Computed estimated Vickers hardness, bulk modulus and volume per atom for crystals of four elements

The table below lists estimated Vickers hardness, bulk modulus and volume per atom for 9 crystals of four elements, calculated with PET-OMAD-S in UPET.

```
crystal,structure,estimated Vickers hardness (GPa),bulk modulus (GPa),volume per atom (Å³)
Al2In2Sb3P,R3m,3.29,50,29.261
Al3Ga2Sb4As,Cm,4.39,52,27.604
Al6GaBSb8,P-42m,4.40,55,27.453
Al2In3SbP4,Cm,4.71,64,24.893
AlGaIn4P6,P1,5.00,70,23.583
Al3In3AsP5,Cm,5.08,71,23.158
AlGaIn4P6,Cm,5.16,70,23.592
Ga4SbAsP2,I-42m,5.93,66,22.625
Si4Ge2SnC3,Cm,11.43,126,15.090
```

Estimated Vickers hardness ranges from 3.29 GPa for Al2In2Sb3P to 11.43 GPa for Si4Ge2SnC3. In most cases, the crystal with the higher estimated Vickers hardness has the smaller volume per atom. AlGaIn4P6 (Cm) and AlGaIn4P6 (P1) do not fit the tendency. The estimated Vickers hardness of AlGaIn4P6 (Cm) is higher (5.16 GPa against 5.00 GPa), while its volume per atom is larger (23.592 Å³ against 23.583 Å³). Splitting the table, the 5 crystals that contain antimony average 4.54 GPa in estimated Vickers hardness, against 6.67 GPa for all others.